**Computed minimum direct gap and effective hole mass for crystals that contain tin**

For 8 crystals that contain tin, the table lists minimum direct gap and effective hole mass. These are calculated values, obtained with MS2 in GPAW. These calculations start from structures relaxed earlier with rev-vdW-DF2. I worked out the mean atomic mass from each formula, so it isn't a product of the calculations.

```
crystal      structure  minimum direct gap (eV)  mean atomic mass (u)  hole mass (mₑ)
Ge5Sn3TeSe7         Pm                      0.6                    87           0.341
GeSnSe2         Pmc2_1                      1.0                    87           0.415
Sn4AsClF4           Cm                      0.6                    66           0.421
ZnSnSeS            R3m                      1.2                    74           0.422
GeSnS2          Pmc2_1                      1.3                    64           0.538
GeSnO2          Pmc2_1                      1.7                    56           0.543
GeSnO2          Cmc2_1                      2.1                    56           0.948
SnPbO2          Cmc2_1                      1.6                    89           1.278
```

On the whole, crystals with a larger minimum direct gap also have a larger effective hole mass, though not without exceptions. The trend breaks down for GeSnSe2 and Sn4AsClF4. Although GeSnSe2 has the larger minimum direct gap of the two (1.0 eV and 0.6 eV), its effective hole mass is smaller than that of Sn4AsClF4 (0.415 mₑ and 0.421 mₑ). The effective hole mass is largest for SnPbO2, at 1.278 mₑ, and smallest for Ge5Sn3TeSe7, at 0.341 mₑ.